### Calculated lattice parameter a and density of states at the Fermi level of crystals of space group Pm-3m

For 12 crystals of space group Pm-3m, the lattice parameter a and density of states at the Fermi level were calculated with r2SCAN. The calculations were run in the unnamed code, and the results are collected in the table below. The mean atomic mass is determined by the formula and does not depend on the calculations.

| crystal | a (Å) | mean atomic mass (u) | DOS at the Fermi level (states/eV per atom) |
|---|---|---|---|
| Ru4C | 3.975 | 83.3 | 1.15 |
| Ir4C | 4.043 | 156.2 | 1.18 |
| YB6 | 4.089 | 22.0 | 0.12 |
| Pd4C | 4.099 | 87.5 | 0.68 |
| GdB6 | 4.100 | 31.7 | 0.15 |
| NdB6 | 4.135 | 29.9 | 0.60 |
| Pt4C | 4.139 | 158.5 | 0.94 |
| LaB6 | 4.152 | 29.1 | 0.12 |
| NbV3C4 | 4.250 | 36.7 | 0.54 |
| Ta3NbC4 | 4.468 | 85.5 | 0.33 |
| Hf3NbC4 | 4.596 | 84.6 | 0.19 |
| Zr3NbC4 | 4.648 | 51.8 | 0.20 |

A mean density of states at the Fermi level of 0.25 states/eV per atom is found for the 4 crystals that contain boron. The rest of the table gives a mean of 0.65 states/eV per atom. Crystals with a higher density of states at the Fermi level tend to have a higher mean atomic mass as well. The tendency does not hold for NdB6 and Hf3NbC4. Of the two, NdB6 has the higher density of states at the Fermi level, at 0.60 states/eV per atom compared with 0.19 states/eV per atom. Its mean atomic mass, however, is lower: 29.9 u compared with 84.6 u.